# Computed volume per atom and density of selected crystals that contain germanium

This table lists the volume per atom and density of 6 crystals that contain germanium, calculated with PBEsol+D4 in GPAW. The mean atomic mass is determined by the formula and is therefore independent of the method used.

| crystal | structure | volume per atom (Å³) | mean atomic mass (u) | density (g/cm³) |
|---|---|---|---|---|
| Fe3Ge | Cu3Au type | 11.5 | 60 | 8.692 |
| MgAl2Ge2 | P-3m1 | 19.2 | 45 | 3.860 |
| Fe2Ge | P6/mmm | 12.2 | 61 | 8.383 |
| GeI2 | CdI2 type | 33.1 | 109 | 5.454 |
| Cu3Ge | P-6m2 | 12.6 | 66 | 8.709 |
| Fe3Ge | Fm-3m | 11.1 | 60 | 8.950 |

The volume per atom and the density broadly move in opposite directions: where the volume per atom is larger, the density is usually lower. The tendency does not hold for GeI2 and MgAl2Ge2. Although the volume per atom of GeI2 is larger (33.1 Å³ compared with 19.2 Å³), its density, 5.454 g/cm³, is higher than that of MgAl2Ge2, 3.860 g/cm³. Although GeI2 has the larger volume per atom, it is the denser of the two, because its atoms are heavier on average: 109 u against 45 u for MgAl2Ge2. Separating the 3 crystals that contain iron from the others gives mean values of the volume per atom of 11.6 Å³ and 21.6 Å³, respectively. Values of the volume per atom lie between 11.1 Å³, for Fe3Ge (Fm-3m), and 33.1 Å³, for GeI2.